Table: density, elastic constant C11 and Debye temperature, crystals of two elements

Table of density, elastic constant C11 and Debye temperature, calculated with optB86b-vdW in VASP 6.6.1, covering 7 crystals of two elements.

| crystal | structure | density (g/cm³) | C11 (GPa) | elastic Debye temperature (K) |
|---|---|---|---|---|
| TaC | rock salt | 14.38 | 748 | 581 |
| AlRh7 | Fm-3m | 11.32 | 390 | 493 |
| Rh2As | antifluorite | 10.02 | 364 | 364 |
| TaC | zinc blende | 11.46 | 329 | 367 |
| Al2Ni | antifluorite | 4.13 | 189 | 483 |
| InN | zinc blende | 6.76 | 163 | 361 |
| ScSi3 | Cu3Au type | 3.45 | 132 | 472 |

In crystals whose density is higher, the elastic constant C11 is mostly higher. The trend fails for TaC (zinc blende) and AlRh7. Although the density of TaC (zinc blende) is higher (11.46 g/cm³, against 11.32 g/cm³), its elastic constant C11 is lower, at 329 GPa against 390 GPa. Of all entries, TaC (rock salt) shows the highest density (14.38 g/cm³) and ScSi3 the lowest (3.45 g/cm³).